## Bulk modulus and band gap calculated for crystals that contain silicon

For 10 crystals that contain silicon, the bulk modulus and band gap were computed at the r2SCAN+rVV10 level with VASP 6.6.1. The results are collected in the table.

| crystal | bulk modulus (GPa) | band gap (eV) |
|---|---|---|
| ZrSiO4 (I-4m2) | 212.66 | 3.78 |
| Si5Ge3 (P-43m) | 90.77 | 0.65 |
| Si3Ge (P-4m2) | 93.81 | 0.51 |
| CrSi2 (I4/mmm) | 220.20 | 0.00 |
| SiSn7 (P-43m) | 49.48 | 0.00 |
| HfSiC2 (P-6m2) | 159.32 | 0.00 |
| TiSiC2 (P-6m2) | 166.70 | 0.00 |
| NiSi2 (fluorite) | 165.66 | 0.00 |
| SiPbC2 (P-6m2) | 70.06 | 0.00 |
| TaSi2 (I4/mmm) | 193.86 | 0.00 |

The highest bulk modulus in the table is found for CrSi2 (220.20 GPa), the lowest for SiSn7 (49.48 GPa). No systematic connection is found between the bulk modulus and the band gap of the crystals listed.